The table lists the band gap, formation energy and density of 14 crystals that contain chlorine, all calculated with r2SCAN+D3(BJ) in the unnamed code.

```
crystal	band gap (eV)	formation energy (eV/atom)	density (g/cm³)
Zn6Bi3BrCl2 (P31m)	0.000	-0.1951	5.63
CuH12C4N20Cl2 (P4nc)	1.404	-0.0589	2.03
H5SeC9ClO (P-1)	1.288	-0.1271	2.11
KNa2Cl3 (Immm)	5.811	-2.1807	2.16
HC4NCl (P-1)	1.729	0.0677	1.87
Zn6As3BrCl2 (P31m)	0.000	-0.4966	4.44
Zr2TiSnN4Cl4 (Fmm2)	1.723	-1.5662	4.01
HgH4C3NCl2 (P-1)	2.952	-0.3156	3.58
Sc2Bi2AsCl (P3m1)	0.000	-0.7242	6.51
Zn6Sb3BrCl2 (P31m)	0.000	-0.3245	4.60
ScTaSb2Cl2 (P2/m)	0.000	-0.7768	6.24
Na6CdCl8 (Fm-3m)	4.890	-2.0173	2.59
ScTaBi2Cl2 (P2/m)	0.000	-0.6965	7.86
Cu2WP2Cl2 (Fmm2)	0.354	-0.1651	4.84
```

For the 3 crystals that contain bismuth, the mean band gap comes to 0.000 eV. The remaining crystals average 1.832 eV. Sorting the table by band gap shows the density decreasing for the most part. An exception is KNa2Cl3: its band gap is larger than that of HC4NCl (5.811 eV against 1.729 eV), yet its density is higher (2.16 g/cm³ against 1.87 g/cm³).